Maximum gap near the Fermi level, distance to the site's neighbours and change in volume per atom for point defects in crystals that contain magnesium

The table below lists 16 point defects in crystals that contain magnesium with their maximum gap near the Fermi level, distance to the site's neighbours and change in volume per atom. All values were calculated with PBEsol in the unnamed code.

```json
[
  {"crystal": "MgCu2SiS4", "crystal structure": "Pmn2_1", "defect": "Se-doped, cell of 32 atoms", "max. gap near the Fermi level (eV)": 1.64, "mean distance to neighbours (Å)": 2.398, "change in volume (%)": 1.01},
  {"crystal": "MgTe", "crystal structure": "wurtzite", "defect": "Ge-doped, cell of 36 atoms", "max. gap near the Fermi level (eV)": 1.32, "mean distance to neighbours (Å)": 2.716, "change in volume (%)": -0.48},
  {"crystal": "Mg2Ge", "crystal structure": "antifluorite", "defect": "Ca-doped, cell of 24 atoms", "max. gap near the Fermi level (eV)": 0.26, "mean distance to neighbours (Å)": 2.828, "change in volume (%)": 2.42},
  {"crystal": "Mg2C", "crystal structure": "antifluorite", "defect": "6.25% Se", "max. gap near the Fermi level (eV)": 0.28, "mean distance to neighbours (Å)": 2.427, "change in volume (%)": 4.59},
  {"crystal": "La2MgGeO6", "crystal structure": "R-3", "defect": "Al-doped, cell of 40 atoms", "max. gap near the Fermi level (eV)": 4.35, "mean distance to neighbours (Å)": 1.904, "change in volume (%)": -0.31},
  {"crystal": "MgPbTeSe", "crystal structure": "R3m", "defect": "Bi-doped, cell of 28 atoms", "max. gap near the Fermi level (eV)": 0.41, "mean distance to neighbours (Å)": 3.089, "change in volume (%)": -0.01},
  {"crystal": "Mg3Sb2", "crystal structure": "P-3m1", "defect": "Ag-doped, −1.5% biaxial strain in the (0001) plane, cell of 45 atoms", "max. gap near the Fermi level (eV)": 0.21, "mean distance to neighbours (Å)": 3.025, "change in volume (%)": -0.48},
  {"crystal": "Mg2Cd2Te3Se", "crystal structure": "C2", "defect": "8.33% Sb", "max. gap near the Fermi level (eV)": 1.01, "mean distance to neighbours (Å)": 2.786, "change in volume (%)": -0.05},
  {"crystal": "MgZn4CdO6", "crystal structure": "Cm", "defect": "Cl-doped, cell of 24 atoms", "max. gap near the Fermi level (eV)": 0.79, "mean distance to neighbours (Å)": 2.421, "change in volume (%)": 5.66},
  {"crystal": "MgCu2SiSe4", "crystal structure": "Pmn2_1", "defect": "Sb-doped, cell of 32 atoms", "max. gap near the Fermi level (eV)": 0.68, "mean distance to neighbours (Å)": 2.570, "change in volume (%)": 1.55},
  {"crystal": "Mg2GeO4", "crystal structure": "spinel", "defect": "Bi-doped, cell of 56 atoms", "max. gap near the Fermi level (eV)": 1.65, "mean distance to neighbours (Å)": 2.095, "change in volume (%)": 2.84},
  {"crystal": "MgZn5Te3S3", "crystal structure": "Pm", "defect": "Ga-doped, cell of 24 atoms", "max. gap near the Fermi level (eV)": 0.68, "mean distance to neighbours (Å)": 2.585, "change in volume (%)": 1.61},
  {"crystal": "MgSiO3", "crystal structure": "Cmcm", "defect": "Ge-doped, cell of 30 atoms", "max. gap near the Fermi level (eV)": 4.32, "mean distance to neighbours (Å)": 1.893, "change in volume (%)": 2.11},
  {"crystal": "Mg3Zn2O5", "crystal structure": "R-3m", "defect": "Al-doped, cell of 70 atoms", "max. gap near the Fermi level (eV)": 2.40, "mean distance to neighbours (Å)": 1.967, "change in volume (%)": 0.42},
  {"crystal": "Mg3ZnO4", "crystal structure": "Pmmm", "defect": "4.17% In", "max. gap near the Fermi level (eV)": 2.41, "mean distance to neighbours (Å)": 2.187, "change in volume (%)": 2.32},
  {"crystal": "MgSe", "crystal structure": "zinc blende", "defect": "Ni-doped, cell of 54 atoms", "max. gap near the Fermi level (eV)": 1.30, "mean distance to neighbours (Å)": 2.392, "change in volume (%)": -0.97}
]
```

Al-doped La2MgGeO6 comes out on top in maximum gap near the Fermi level, at 4.35 eV, while Ag-doped Mg3Sb2 sits at the bottom with 0.21 eV. On the whole, a larger distance to the site's neighbours goes with a smaller maximum gap near the Fermi level in this table. Expect some exceptions.

Compare Mg2Cd2Te3Se with 8.33% Sb with Mg2C with 6.25% Se: Mg2Cd2Te3Se with 8.33% Sb has a larger distance to the site's neighbours (2.786 Å versus 2.427 Å), and still its maximum gap near the Fermi level of 1.01 eV is larger than the 0.28 eV of Mg2C with 6.25% Se. We see the same kind of exception with Ge-doped MgTe and Cl-doped MgZn4CdO6. With 2.716 Å, Ge-doped MgTe has a larger distance to the site's neighbours than Cl-doped MgZn4CdO6 at 2.421 Å, but Ge-doped MgTe has a maximum gap near the Fermi level of 1.32 eV, which is larger than the 0.79 eV found for Cl-doped MgZn4CdO6.